For 10 crystals with the wurtzite structure, the table gives the lattice parameter c, effective hole mass, effective electron mass and band gap as calculated with LDA in Quantum ESPRESSO 7.5.

| crystal | c (Å) | hole mass (mₑ) | electron mass (mₑ) | band gap (eV) |
|---|---|---|---|---|
| BeO | 4.320 | 1.052 | 0.668 | 8.07 |
| BN | 4.175 | 0.700 | 0.406 | 4.99 |
| MgO | 4.863 | 0.957 | 0.350 | 3.51 |
| GaN | 5.143 | 0.481 | 0.191 | 2.12 |
| MgSe | 6.715 | 0.471 | 0.185 | 2.54 |
| MgTe | 7.339 | 0.434 | 0.165 | 2.43 |
| AlSb | 7.092 | 0.214 | 0.150 | 0.98 |
| ZnO | 5.159 | 0.447 | 0.150 | 0.80 |
| ZnSe | 6.459 | 0.250 | 0.094 | 1.29 |
| CdSe | 6.951 | 0.131 | 0.043 | 0.42 |

MgTe has the largest lattice parameter c in the table, 7.339 Å, and BN has the smallest lattice parameter c, 4.175 Å. Crystals with a larger effective hole mass mostly have a smaller lattice parameter c. Compare MgTe and CdSe. The effective hole mass of MgTe is larger, 0.434 mₑ against 0.131 mₑ, but its lattice parameter c is larger: 7.339 Å against 6.951 Å. If we take the 3 crystals that contain oxygen, their lattice parameter c averages 4.781 Å. The rest average 6.268 Å.